## Calculated minimum direct gaps for crystals of three elements

For 10 crystals of three elements, the minimum direct gaps were calculated with SCAN using VASP, and the results are given below. The calculations used crystal structures that had been relaxed beforehand with PBE+D3(BJ). The mean atomic mass in the table is not a calculated result but follows directly from the formula.

\begin{tabular}{lrr}
\hline
crystal & mean atomic mass (u) & minimum direct gap (eV) \\
\hline
Sn2Se3S (Pm) & 84.4 & 0.970 \\
GaIn3S4 (Cm) & 67.8 & 1.115 \\
ZrHf2S6 (C2/m) & 71.2 & 1.271 \\
B2PN (Pmm2) & 16.7 & 1.363 \\
WSeS (P-3m1) & 98.3 & 1.797 \\
SbSI (Pnma) & 93.6 & 1.842 \\
ZnPbI4 (P3m1) & 130.0 & 2.407 \\
CdPbI4 (P3m1) & 137.9 & 2.586 \\
AlB3N4 (P-6m2) & 14.4 & 2.877 \\
VOF3 (P-42\_1m) & 24.8 & 3.601 \\
\hline
\end{tabular}

The minimum direct gap of VOF3, 3.601 eV, is the largest value in the table, and that of Sn2Se3S, 0.970 eV, is the smallest. No clear connection between the minimum direct gap and the mean atomic mass can be seen in this table. The 5 crystals that contain sulfur have a mean minimum direct gap of 1.399 eV, while the others have one of 2.567 eV.